**Values of gap between filled and empty levels and substitution energy for point defects in crystals that contain fluorine**

The table below holds the gap between filled and empty levels and substitution energy of 6 point defects in crystals that contain fluorine. All values were calculated with PBE in ABINIT.

```
crystal    crystal structure                      defect  gap between filled and empty levels (eV)  substitution energy (eV)
SnF2                P4_12_12  Ge-doped, cell of 24 atoms                                     3.357                       0.5
K2PtF6                 P-3m1  Cs-doped, cell of 54 atoms                                     2.449                       0.1
BaMgCl2F2                 Cm   O-doped, cell of 24 atoms                                     1.390                       1.9
SrCaF4                P4/mmm  Bi-doped, cell of 24 atoms                                     0.798                       7.0
Na2CaOF2              P4/mmm  Cd-doped, cell of 24 atoms                                     0.000                       2.3
LiAgF2                 I-42d  Pb-doped, cell of 32 atoms                                     0.000                       2.7
```

The substitution energy ranges from 0.1 eV for Cs-doped K2PtF6 to 7.0 eV for Bi-doped SrCaF4. Where the substitution energy is higher, the gap between filled and empty levels is mostly smaller. The tendency does not hold for Bi-doped SrCaF4 and Cd-doped Na2CaOF2: the substitution energy of Bi-doped SrCaF4 is higher (7.0 eV against 2.3 eV), but its gap between filled and empty levels, 0.798 eV, is larger than that of Cd-doped Na2CaOF2, 0.000 eV.

All defects are taken as neutral, with energies for atoms exchanged with the pure elements.